# Computed minimum direct gap, ionisation energy, mean nearest-neighbour distance and electron affinity for a set of films that contain silicon

For 10 films that contain silicon, the minimum direct gap, ionisation energy, mean nearest-neighbour distance and electron affinity were calculated with PBE, using VASP 6.6.1, and are listed below.

```
crystal	crystal structure	film	minimum direct gap (eV)	ionisation energy (eV)	mean nearest-neighbour distance (Å)	electron affinity (eV)
TiSiC2(10-10)	P6_3mc	8.3 Å	0.565	3.264	1.87	2.879
CdSiAs2(11-20)	R3m	8.3 Å	0.523	4.868	2.41	4.518
MgSiN2(11-20)	R3m	6.2 Å	1.663	4.941	1.77	3.293
ZnSiN2(11-20)	R3m	9.3 Å	1.130	5.404	1.77	4.275
Y2Si2O7(110)	–	11 Å, O at the surface	4.212	6.307	1.75	2.095
SiS2(110)	–	14 Å, S at the surface	2.520	6.771	2.11	4.290
LaNbSi2O8(100)	I-4m2	6.9 Å	2.557	7.113	1.74	4.639
SiO2(100)	I4_1/amd	7.1 Å	4.461	7.169	1.71	2.915
ZrSiO4(001)	I4_1/a	8.0 Å	4.091	7.367	1.74	3.363
MgSiO3(100)	C2/m	18.9 Å	4.553	7.701	1.72	3.307
```

As a tendency, the crystals with the larger minimum direct gaps also have the higher ionisation energies. The tendency does not hold for Y2Si2O7(110) compared with LaNbSi2O8(100). Although the minimum direct gap of Y2Si2O7(110) is larger, at 4.212 eV against 2.557 eV, its ionisation energy of 6.307 eV is lower than the 7.113 eV of LaNbSi2O8(100).

The ionisation energy ranges from 3.264 eV for TiSiC2(10-10) to 7.701 eV for MgSiO3(100). Averaged over the 5 crystals that contain oxygen, the ionisation energy is 7.131 eV. For the remaining crystals it is 5.050 eV.